We calculated the elastic constant C12, Debye temperature and elastic constant C11 for 12 crystals that contain sulfur and collected the results in the table below. The method was PET-OMAD-S, and the program was UPET. Unlike the other columns, the mean atomic mass needed no calculation. We worked it out from the formula.

```
crystal       structure  mean atomic mass (u)  C12 (GPa)  elastic Debye temperature (K)  C11 (GPa)
HfTi7S8           P-6m2                 48.13       69.2                         593.58        238
Zn2Hg2TeS3         P3m1                 94.47       43.7                         189.25         71
AgGaS2             P3m1                 60.43       67.4                         196.12        100
Al2CS              R-3m                 24.51       56.1                         852.44        360
Be3Cd3Se5S         P3m1                 65.93       42.0                         259.49         86
MgCdHgS3           P3m1                 72.25       48.1                         203.90         84
AlInS3              R32                 47.60       73.4                         368.51        147
Zr3TeSe3S2           R3                 78.03       19.7                         222.61         96
ZnCd2TeS2          P3m1                 80.32       38.4                         212.67         77
Ga2TeS             R-3m                 74.78       51.3                         213.25         87
ZnCd3Hg2Se5S       P3m1                102.56       44.8                         172.23         70
LuBS3              R-3c                 56.39       55.0                         271.94        107
```

As a rule, a higher elastic constant C11 went along with a higher Debye temperature in this table. The rule was a tendency, and it had exceptions. The trend breaks for AgGaS2 and Be3Cd3Se5S. Although the elastic constant C11 of AgGaS2 is higher (100 GPa, compared with 86 GPa for Be3Cd3Se5S), the Debye temperature of AgGaS2 is lower (196.12 K, compared with 259.49 K). The highest Debye temperature in the table belonged to Al2CS, with 852.44 K, and the lowest to ZnCd3Hg2Se5S, with 172.23 K.